Each of the 6 films that contain tin in the table has been treated with WC in SIESTA, and the work function, density of states near the Fermi level, mean nearest-neighbour distance and surface energy given there are the results of these calculations.

```json
[
  {"crystal": "CuAuSn2(10-10)", "crystal structure": "P-3m1", "film": "3.7 Å", "work function (eV)": 4.3, "DOS within 0.2 eV of the Fermi level (states/eV per atom)": 0.6, "mean nearest-neighbour distance (Å)": 2.63, "surface energy (J/m²)": 0.83},
  {"crystal": "Ag3Sn(0001)", "crystal structure": "P6_3/mmc", "film": "9.5 Å", "work function (eV)": 4.4, "DOS within 0.2 eV of the Fermi level (states/eV per atom)": 0.3, "mean nearest-neighbour distance (Å)": 2.93, "surface energy (J/m²)": 0.85},
  {"crystal": "Cu2SnTe3(010)", "crystal structure": "Imm2", "film": "12.9 Å", "work function (eV)": 4.4, "DOS within 0.2 eV of the Fermi level (states/eV per atom)": 0.1, "mean nearest-neighbour distance (Å)": 2.58, "surface energy (J/m²)": 0.40},
  {"crystal": "Cu3Sn(100)", "crystal structure": "Pmmn", "film": "4.3 Å", "work function (eV)": 4.5, "DOS within 0.2 eV of the Fermi level (states/eV per atom)": 0.5, "mean nearest-neighbour distance (Å)": 2.57, "surface energy (J/m²)": 1.36},
  {"crystal": "ZnSnTeC(11-20)", "crystal structure": "R3m", "film": "5.7 Å", "work function (eV)": 4.5, "DOS within 0.2 eV of the Fermi level (states/eV per atom)": 0.4, "mean nearest-neighbour distance (Å)": 2.11, "surface energy (J/m²)": 0.46},
  {"crystal": "PtSn2(111)", "crystal structure": "fluorite", "film": "11.2 Å", "work function (eV)": 4.1, "DOS within 0.2 eV of the Fermi level (states/eV per atom)": 0.4, "mean nearest-neighbour distance (Å)": 2.77, "surface energy (J/m²)": 0.72}
]
```

Where the mean nearest-neighbour distance is larger, the work function is usually smaller. A comparison of Ag3Sn(0001) with CuAuSn2(10-10) runs the other way. With 2.93 Å against 2.63 Å, the mean nearest-neighbour distance of Ag3Sn(0001) is larger, while its work function, 4.4 eV against 4.3 eV, is larger.